The density, volume per atom and density of states near the Fermi level of crystals that contain vanadium from calculation

Gathered in the table are 17 crystals that contain vanadium, together with their density, volume per atom and density of states near the Fermi level as calculated with Quantum ESPRESSO using PBE.

| crystal | structure | density (g/cm³) | volume per atom (Å³) | DOS within 0.2 eV of the Fermi level (states/eV per atom) |
|---|---|---|---|---|
| Ti2TaVSi4 | Pmmm | 6.263 | 14.6 | 0.54 |
| Ta2VN3 | P-6 | 11.644 | 10.8 | 0.19 |
| Nb2V3C5 | I4/mmm | 6.593 | 10.0 | 0.54 |
| Nb2V2CN3 | Cm | 7.063 | 10.0 | 0.47 |
| TiV2Si2C5 | R3m | 3.871 | 11.4 | 0.47 |
| VSi | Amm2 | 4.970 | 13.2 | 0.56 |
| Ca2VRhO6 | P4/mmm | 4.744 | 11.6 | 0.44 |
| VNi3 | I4/mmm | 8.406 | 11.2 | 0.70 |
| Ti2VCN2 | P3m1 | 5.481 | 9.4 | 0.47 |
| Ca3VAs2C | P-6m2 | 3.509 | 22.5 | 0.56 |
| TiVMoC2 | R3m | 6.482 | 11.2 | 0.42 |
| Zr2VN3 | I4/mmm | 6.735 | 11.3 | 0.52 |
| Ti3VB4 | Pm | 4.820 | 10.2 | 0.49 |
| VO2 | fluorite | 5.139 | 8.9 | 0.69 |
| VPt3 | Cu3Au type | 17.619 | 15.0 | 1.13 |
| VH | rock salt | 5.632 | 7.7 | 0.80 |
| VMoN2 | P6_3/mmc | 7.797 | 9.3 | 0.31 |

At one end of the range of densities of states near the Fermi level stands VPt3 with 1.13 states/eV per atom, at the other Ta2VN3 with 0.19 states/eV per atom. Knowing the volume per atom of a crystal in this set says little about its density of states near the Fermi level, since the two vary without any evident pattern. Averaged over the 5 crystals that contain nitrogen, the density of states near the Fermi level is 0.39 states/eV per atom, while the other crystals average 0.61 states/eV per atom.

Calculations of this kind do not show whether all of these crystals can be made, and some of them exist only on paper.